Band gap and maximum instantaneous d-shell moment for a set of crystals that contain oxygen

This file holds band gap and maximum instantaneous d-shell moment for 8 crystals that contain oxygen. The values come from PBEsol+DMFT calculations run in w2dynamics. Before these calculations, all structures had been relaxed with HSE06. The calculations assume a paramagnet at 600 K. Note on mean atomic mass: it is derived from the formula alone.

```
crystal    structure  mean atomic mass (u)  band gap (eV)  max. instantaneous moment of a d shell (μB)
Ba2RuBiO6      Fm-3m                 68.07            0.6                                          2.8
Lu2NiO4       I4/mmm                 67.52            1.4                                          1.9
Ag2MoO4       spinel                 53.67            2.1                                          1.6
CoSnO3           R-3                 45.13            2.5                                          2.9
SrCoGe2O6       C2/c                 38.78            3.0                                          2.9
Mg4VO5          I4/m                 22.82            3.2                                          3.0
Sr3NiO4        Pm-3m                 48.19            3.4                                          2.0
AlCuO2      P6_3/mmc                 30.63            4.1                                          0.4
```

The table shows a trend. Where the band gap is larger, the mean atomic mass is mostly lower. Sr3NiO4 is an exception. Its band gap is larger than that of SrCoGe2O6 (3.4 eV against 3.0 eV). Yet its mean atomic mass is higher: 48.19 u against 38.78 u. The band gap is largest for AlCuO2 and smallest for Ba2RuBiO6. The values are 4.1 eV and 0.6 eV.